# Point defects in crystals that contain cadmium: change in volume per atom and distance to the site's neighbours

For 11 point defects in crystals that contain cadmium I have computed the change in volume per atom and distance to the site's neighbours with PET-OMat-S, using UPET. The results are collected in the table below.

```
crystal     crystal structure                      defect  change in volume (%)  mean distance to neighbours (Å)
Mg2CdSnSe4             P4/mmm                    12.5% Cl                 1.310                           2.9186
CdAs2                  I4_122  In-doped, cell of 24 atoms                 1.673                           2.8085
Zn5Cd2Te6S                R3m                      20% Ga                 2.113                           2.6567
MgCdSeS                  Pmm2  As-doped, cell of 32 atoms                 1.300                           2.5731
Cd5Se4S                   R3m                      20% Al                −2.040                           2.5240
CdSe                 wurtzite                    4.17% Zn                −0.942                           2.5198
Cd5HgSe5S                  R3  Al-doped, cell of 24 atoms                −1.185                           2.4310
CdHgSeS                   R3m                    14.3% Cu                −2.695                           2.3832
CdP2                   I4_122  Ge-doped, cell of 24 atoms                 1.049                           2.3736
MgZnCdO3               P2_1/m  Cu-doped, cell of 24 atoms                −2.227                           2.2545
CdCN2                    R-3m                      25% Ga                −6.139                           2.1772
```

Looking down the table, I see that the crystals with a larger distance to the site's neighbours mostly show a larger change in volume per atom too. A counterexample: Cd5Se4S with 20% Al (distance to the site's neighbours 2.5240 Å, change in volume per atom −2.040 %) and Ge-doped CdP2 (distance to the site's neighbours 2.3736 Å, change in volume per atom 1.049 %). The distance to the site's neighbours of Cd5Se4S with 20% Al is larger, yet its change in volume per atom is smaller. The largest change in volume per atom in the table belongs to Zn5Cd2Te6S with 20% Ga and the smallest to CdCN2 with 25% Ga.